Calculations with PBE0 in PySCF provide the band gaps of the 9 crystals that contain arsenic compiled below. Before these calculations, all structures were relaxed with r2SCAN. The mean atomic mass is not a result of the calculations but follows directly from the chemical formula.

| crystal | mean atomic mass (u) | band gap (eV) |
|---|---|---|
| Ba3AsN (Pm-3m) | 100.18 | 0.86 |
| AlAs (zinc blende) | 50.95 | 2.95 |
| Tl3AsSe3 (R3m) | 132.14 | 1.85 |
| Li3As (Fm-3m) | 23.94 | 2.59 |
| ZnCdSn2As2P2 (P1) | 78.38 | 1.47 |
| Ga3AsN4 (P3m1) | 42.51 | 1.18 |
| CdSnAsP (Cc) | 84.25 | 1.23 |
| Tl3AsS3 (R3m) | 112.03 | 2.23 |
| BaAs (P-6m2) | 106.13 | 1.60 |

Within the present data, the mean atomic mass gives no clear indication of the band gap. AlAs has the largest band gap in the table (2.95 eV), and Ba3AsN the smallest band gap (0.86 eV).